The table covers 9 crystals of space group I-42m. Its columns give the band gaps, computed with PBE in CP2K. The geometries come from an earlier relaxation with PBEsol. Bear in mind that the mean atomic mass is not a computed value. The formula fixes it.

```
crystal    band gap (eV)  mean atomic mass (u)
MgAu2GeS4           0.00                    77
MnAu2GeS4           0.00                    81
LaGa2FeO6           0.68                    43
TiAg4S4             1.32                    68
NaHf2SbO6           1.85                    60
LaSc2BiO6           2.11                    53
HfAl2PbO6           2.41                    54
ZrHf2TiO8           3.40                    52
Na3VO4              3.94                    23
```

Take the averages. The 3 crystals that contain sulfur come to 0.44 eV in band gap, and the rest to 2.40 eV. On the whole, a crystal with a higher mean atomic mass has a smaller band gap. This is a tendency, not a law. HfAl2PbO6 is an exception. Its mean atomic mass is higher than that of LaGa2FeO6 (54 u against 43 u). Yet its band gap is larger: 2.41 eV against 0.68 eV.